# Crystals that contain sodium compared by band gap and volume per atom

For 12 crystals that contain sodium, the band gap and volume per atom given here were calculated with PBEsol, using Quantum ESPRESSO.

```
crystal,band gap (eV),volume per atom (Å³)
NaLiGa2Te4 (I-42m),0.445,31.49
Cs2NaInCl6 (Fm-3m),3.093,28.90
Na3In (I4/mmm),0.000,28.64
Na3As (Fm-3m),0.190,22.29
CsNaF2 (P4/mmm),3.980,21.50
NaAg2Sb (Heusler),0.000,19.99
NaLiS2 (P-6m2),1.075,19.01
NaCaF3 (cubic perovskite),5.109,16.70
RbNaBeF4 (P6_3),6.251,16.44
NaAg3F4 (Pm-3m),0.000,14.36
NaNbO3 (Amm2),2.033,12.39
NaHfTiBiO6 (F-43m),1.277,12.37
```

At the upper end of the volume per atom values stands NaLiGa2Te4, with 31.49 Å³. At the lower end stands NaHfTiBiO6, with 12.37 Å³. For this set of crystals, knowing the volume per atom gives little indication of the band gap.